Data on sheets that contain mercury: ionisation energy and band gap

The following data cover 10 sheets that contain mercury. Their ionisation energy and band gap were calculated with HSE06@PBE, using GPAW 26.7.0. Each structure had first been relaxed with PBE+D3(BJ).

```
crystal,form,ionisation energy (eV),band gap (eV)
Hg3B2O6,single layer,7.85,5.1
Hg2SiO4,2 layers,7.99,4.3
Cd2HgCl6,single layer,8.65,4.2
HgSO4,single layer,8.68,4.1
Cd3HgBr3Cl5,single layer,8.19,3.9
Hg2GeO4,2 layers,7.97,3.7
CdHgBr4,2 layers,7.74,3.1
MgHgI4,single layer,6.78,2.9
HgSbS3,2 layers,6.71,1.8
HgSnSe2,4 layers,5.78,1.0
```

The band gaps and ionisation energies broadly rise together: crystals with a larger band gap mostly show a higher ionisation energy. Hg3B2O6 is an exception: its band gap is larger than that of HgSO4 (5.1 eV against 4.1 eV), yet its ionisation energy is lower (7.85 eV against 8.68 eV).

The ionisation energy ranges from 5.78 eV for HgSnSe2 to 8.68 eV for HgSO4. Of the crystals listed, 4 contain oxygen. Their mean ionisation energy is 8.12 eV, compared with 7.31 eV for the others.